Unnamed-code calculations at the r2SCAN level provide the distance to the site's neighbours, gap between filled and empty levels and change in volume per atom listed here for 18 niobium-doped crystals.

```
crystal,crystal structure,defect,mean distance to neighbours (Å),gap between filled and empty levels (eV),change in volume (%)
ScVO4,I4_1/amd,"Nb-doped, cell of 36 atoms",1.8286,3.130,1.82
BiVO4,I4_1/a,"Nb-doped, cell of 24 atoms",1.8659,2.436,1.91
SiO2,P3_221,"Nb-doped, cell of 27 atoms",1.9138,1.600,8.14
Zr2HfTiO8,I-42m,"Nb-doped, cell of 60 atoms",2.1729,1.075,-0.30
Si2N2O,Cmc2_1,"Nb-doped, cell of 40 atoms",1.9622,0.994,2.59
AlAs,zinc blende,"Nb-doped, cell of 54 atoms",2.5498,0.713,0.70
SiGeSn2O8,Cmm2,"Nb-doped, cell of 48 atoms",2.0385,0.541,-0.05
Cs2SnI5Br,I4mm,"Nb-doped, cell of 36 atoms",2.7786,0.027,-0.84
ZnTe,wurtzite,"Nb-doped, cell of 36 atoms",2.7753,0.000,1.19
HfSiC2,Cm,"Nb-doped, −1.5% biaxial strain in the (11-20) plane, cell of 32 atoms",2.0476,0.000,-0.54
Cu2ZnSnS4,I-42m,"Nb-doped, cell of 32 atoms",2.3640,0.000,-0.66
GeO2,P4_12_12,"Nb-doped, cell of 24 atoms",1.8682,0.000,7.02
SiC,zinc blende,"Nb-doped, cell of 54 atoms",2.0333,0.000,1.35
CuInS2,I-42d,"Nb-doped, cell of 32 atoms",2.4252,0.000,-0.56
ZnSnO3,R-3,"Nb-doped, cell of 40 atoms",2.0198,0.000,0.80
MgCdSn2O6,R3,"Nb-doped, cell of 40 atoms",2.0240,0.000,0.55
InN,wurtzite,"Nb-doped, cell of 36 atoms",1.9714,0.000,0.62
WMoSi4,P2,"Nb-doped, cell of 36 atoms",2.6337,0.000,0.66
```

Change in volume per atom and distance to the site's neighbours tend to move in opposite directions here: a larger distance to the site's neighbours mostly comes with a smaller change in volume per atom. Compared with Nb-doped SiGeSn2O8, Nb-doped ZnTe has the larger distance to the site's neighbours (2.7753 Å against 2.0385 Å), yet its change in volume per atom, at 1.19 % against −0.05 %, is larger.